**Table of outward shift of the neighbours, defect formation energy and maximum shift of a host atom for cadmium vacancies in crystals that contain oxygen**

This page collects calculated outward shift of the neighbours, defect formation energy and maximum shift of a host atom for 9 cadmium vacancies in crystals that contain oxygen. The calculations were carried out in VASP 6.6.1 at the PBEsol level.

| crystal | crystal structure | defect | mean outward shift of neighbours (Å) | defect formation energy (eV) | max. shift of a host atom (Å) |
|---|---|---|---|---|---|
| CdO | zinc blende | Cd vacancy, cell of 31 atoms | 0.2 | 3.1 | 0.24 |
| Cd2SnO4 | Imma | Cd vacancy (6-fold site), cell of 27 atoms | 0.1 | 5.0 | 0.15 |
| Mg2ZnCdO4 | R-3m | Cd vacancy, cell of 31 atoms | 0.1 | 4.0 | 0.10 |
| ZnCdO2 | P-4m2 | Cd vacancy, −2.4% biaxial strain in the (001) plane, cell of 31 atoms | 0.1 | 4.3 | 0.29 |
| MgZn4Cd3O8 | P3m1 | Cd vacancy, cell of 31 atoms | 0.1 | 4.7 | 0.17 |
| Ga2CdO4 | spinel | Cd vacancy, cell of 27 atoms | 0.0 | 5.5 | 0.07 |
| Zn3CdO4 | P3m1 | Cd vacancy, cell of 31 atoms | 0.0 | 4.4 | 0.18 |
| CdNi3O4 | Pm-3m | Cd vacancy, cell of 31 atoms | −0.1 | 1.5 | 0.13 |
| CdGeH2O4 | Pm | Cd vacancy, cell of 31 atoms | −0.1 | 4.5 | 0.34 |

When the defect formation energy and the maximum shift of a host atom are compared across the table, no consistent relation is found. Of all crystals in the table, the Cd vacancy in CdNi3O4 has the lowest defect formation energy (1.5 eV) and the Cd vacancy in Ga2CdO4 the highest (5.5 eV). Defect energies are for neutral defects, with atoms exchanged with the pure elements.